Density, lattice parameter c, volume per atom and band gap calculated for crystals of space group I4/m

Using the unnamed code, the density, lattice parameter c, volume per atom and band gap were calculated at the PBE+D3(BJ) level for 6 crystals of space group I4/m, and the values are summarised in the following table.

```
crystal  density (g/cm³)  c (Å)  volume per atom (Å³)  band gap (eV)
NbBr5               4.44  5.265                 30.71          1.052
NbCl5               2.81  4.960                 26.57          1.709
NbF5                3.43  4.089                 15.16          4.507
AsF5                3.29  3.857                 14.32          3.934
PF5                 2.66  3.642                 13.13          6.003
NbH5                4.72  3.376                  5.75          0.000
```

Crystals with a larger band gap generally have a lower density. NbF5 and NbCl5 depart from this pattern: with 4.507 eV against 1.709 eV, NbF5 has the larger band gap, yet its density of 3.43 g/cm³ is higher than the 2.81 g/cm³ found for NbCl5.